Crystals of two elements: Grüneisen parameter and longitudinal speed of sound

The table below lists Grüneisen parameter and longitudinal speed of sound for 13 crystals of two elements. All values are calculated, using PBEsol in VASP.

| crystal | structure | Grüneisen parameter at 300 K | longitudinal speed of sound (km/s) |
|---|---|---|---|
| NbMo2 | I4/mmm | 1.5 | 6.28 |
| TaSb2 | C2/m | 1.4 | 4.55 |
| NaHg2 | P6/mmm | 2.2 | 2.26 |
| LuMg | CsCl type | 1.2 | 3.52 |
| BaB6 | Pm-3m | 1.0 | 8.66 |
| CoBi | NiAs type | 2.1 | 4.07 |
| AuPt | P4/mmm | 2.8 | 3.70 |
| TaV3 | Fm-3m | 1.7 | 5.05 |
| Si3Ge | Fmm2 | 0.4 | 6.79 |
| LiAl | Fd-3m | 1.3 | 7.37 |
| TiBe | CsCl type | 1.1 | 7.80 |
| MgSc | CsCl type | 1.3 | 5.97 |
| PtSi | Pnma | 2.0 | 4.92 |

NaHg2 has the lowest longitudinal speed of sound here, 2.26 km/s. At the other end is BaB6, with 8.66 km/s. Crystals with a higher longitudinal speed of sound mostly have a smaller Grüneisen parameter. It's a tendency, not a rule. It doesn't hold for every pair. TaV3 has a longitudinal speed of sound of 5.05 km/s and LuMg one of 3.52 km/s. Still, the Grüneisen parameter of TaV3 (1.7) is larger than that of LuMg (1.2).